The maximum zone-centre phonon frequency without LO shift, mean nearest-neighbour distance and minimum optical phonon frequency of crystals of space group C2/m that contain tin

We calculated the maximum zone-centre phonon frequency without LO shift, mean nearest-neighbour distance and minimum optical phonon frequency of 8 crystals of space group C2/m that contain tin. The calculations used PET-OMat-S and were run in UPET 0.3.1.

```
crystal    max. phonon at Γ, no LO shift (cm⁻¹)  mean nearest-neighbour distance (Å)  min. optical phonon at Γ (cm⁻¹)
V2NiSnO8                                 948.44                               1.7887                            136.2
Nb2NiSnO8                                900.10                               1.8980                            125.3
Y2AlSi2Sn                                301.14                               2.7908                            100.0
Ta2NiSnO8                                908.14                               1.8873                             97.8
Ta2MnSnO8                                898.70                               1.8940                             84.5
GeSn                                     164.95                               2.7670                             41.2
Sn6Se5S                                  149.52                               2.9777                            -49.4
TiMo2SnS8                                359.24                               2.4354                            -78.0
```

At the top of the range in maximum zone-centre phonon frequency without LO shift is V2NiSnO8, with 948.44 cm⁻¹. At the bottom is Sn6Se5S, with 149.52 cm⁻¹. Crystals with a larger mean nearest-neighbour distance mostly have a lower maximum zone-centre phonon frequency without LO shift. An exception to the trend: Nb2NiSnO8 has a larger mean nearest-neighbour distance than Ta2MnSnO8 (1.8980 Å against 1.8940 Å), but a higher maximum zone-centre phonon frequency without LO shift (900.10 cm⁻¹ against 898.70 cm⁻¹). The 4 crystals that contain oxygen have a mean maximum zone-centre phonon frequency without LO shift of 913.85 cm⁻¹. The others have a mean of 243.71 cm⁻¹. Negative entries in the phonon table mark imaginary frequencies. Where one appears, the structure is not stable in this form.